Fermi velocity and mean nearest-neighbour distance of crystals of three elements

Here we turn to 11 crystals of three elements, whose Fermi velocity and mean nearest-neighbour distance were calculated with r2SCAN+rVV10. All calculations were made in VASP 6.6.1, and the table below sets out the results.

```
crystal            mean Fermi velocity (×10⁵ m/s)  mean nearest-neighbour distance (Å)
IrTeO (P3m1)                                  2.5                                 2.35
CrCo2Ge (Heusler)                             2.8                                 2.46
Co2CuSn (Heusler)                             3.2                                 2.54
TlAuO2 (R-3m)                                 3.3                                 2.37
HfAlNi2 (Heusler)                             4.1                                 2.61
TaRuP2 (Pmm2)                                 4.1                                 2.45
MnFePt2 (I-4m2)                               4.7                                 2.65
Li2GaRh (F-43m)                               8.2                                 2.56
GaInTe2 (R-3m)                                9.0                                 2.99
Li2AgAu (Heusler)                            10.2                                 2.67
Li2AuPd (Heusler)                            11.1                                 2.59
```

Crystals with a larger mean nearest-neighbour distance tend to have a higher Fermi velocity as well, though the rule is not without exceptions. Compare CrCo2Ge with TlAuO2. The mean nearest-neighbour distance is 2.46 Å for CrCo2Ge and 2.37 Å for TlAuO2, so that of CrCo2Ge is larger. Even so, the Fermi velocity of CrCo2Ge, 2.8 ×10⁵ m/s, is lower than that of TlAuO2, 3.3 ×10⁵ m/s. In mean nearest-neighbour distance, HfAlNi2 and Li2AuPd are almost alike, at 2.61 Å and 2.59 Å. In Fermi velocity they are not: HfAlNi2 has 4.1 ×10⁵ m/s, Li2AuPd has 11.1 ×10⁵ m/s. The largest mean nearest-neighbour distance in the table belongs to GaInTe2 (2.99 Å), the smallest to IrTeO (2.35 Å).